### Calculated density of states near the Fermi level and defect formation energy of point defects in crystals that contain carbon

Listed below are 10 point defects in crystals that contain carbon, each with its density of states near the Fermi level and defect formation energy as calculated with PBE in VASP 6.6.1.

| crystal | crystal structure | defect | DOS within 0.4 eV of the Fermi level (states/eV per atom) | defect formation energy (eV) |
|---|---|---|---|---|
| Zr6CN3 | R3 | C-on-N antisite (site 3 of 3), cell of 30 atoms | 0.576 | 1.914 |
| HfTa2Mo2C5 | C2/m | Ta vacancy, cell of 29 atoms | 0.369 | 4.428 |
| TaSiC2 | P3m1 | Ta-on-Si antisite (site 1 of 3), cell of 36 atoms | 0.355 | −0.071 |
| TiTa2Nb2C5 | Cm | C vacancy (site 4 of 5), cell of 29 atoms | 0.327 | 0.221 |
| Ti2CN | P4/mmm | N-on-C antisite, cell of 32 atoms | 0.324 | −1.604 |
| Hf2TiWC4 | C2/m | Ti-on-Hf antisite, cell of 32 atoms | 0.307 | 0.273 |
| ZrTaC2 | P4/mmm | Zr vacancy, cell of 31 atoms | 0.270 | 6.527 |
| MoSi3C4 | Cm | Si-on-C antisite (site 8 of 8), cell of 32 atoms | 0.229 | 3.154 |
| Ge3C | P3m1 | Ge-on-C antisite (site 1 of 2), cell of 32 atoms | 0.140 | 0.861 |
| Si3Ge2C | Imm2 | C-on-Ge antisite, cell of 30 atoms | 0.078 | 1.045 |

Of the crystals listed, the C-on-N antisite in Zr6CN3 has the highest density of states near the Fermi level, 0.576 states/eV per atom, and the C-on-Ge antisite in Si3Ge2C the lowest, 0.078 states/eV per atom. Within this set, knowing the defect formation energy gives no clear indication of the density of states near the Fermi level. The energies listed are for neutral defects, with atoms exchanged with the pure elements.